Calculated electron affinity, ionisation energy and minimum direct gap for films that contain antimony

GPAW with local orbitals calculations at the PBEsol level gave the electron affinity, ionisation energy and minimum direct gap of the 8 films that contain antimony listed here. Before these calculations, each structure was relaxed with PBE.

| crystal | crystal structure | film | electron affinity (eV) | ionisation energy (eV) | minimum direct gap (eV) |
|---|---|---|---|---|---|
| Ga5Sb3P2(110) | – | 11 Å, P at the surface | 4.569 | 4.722 | 0.29 |
| Ga5Sb3As2(110) | – | 11 Å, As at the surface | 4.209 | 4.588 | 0.51 |
| Ga5Bi2Sb3(110) | – | 11 Å, Bi at the surface | 3.714 | 4.032 | 0.55 |
| Ga5SbP4(100) | Imm2 | 6.0 Å | 4.820 | 5.241 | 0.62 |
| GaSb(110) | – | 11 Å, Sb at the surface | 3.997 | 4.428 | 0.68 |
| GaInSb2(11-20) | P3m1 | 4.5 Å | 3.578 | 4.961 | 1.38 |
| Al2SbAs(11-20) | P3m1 | 8.4 Å | 3.706 | 5.067 | 1.42 |
| SrZn2Sb2(11-20) | P-3m1 | 4.6 Å | 3.103 | 4.378 | 1.56 |

The minimum direct gap tends to be smaller where the electron affinity is larger. Compare Ga5SbP4(100) and Ga5Sb3As2(110): the electron affinity is 4.820 eV against 4.209 eV, the minimum direct gap 0.62 eV against 0.51 eV, so Ga5SbP4(100) combines a larger electron affinity with a minimum direct gap that is larger.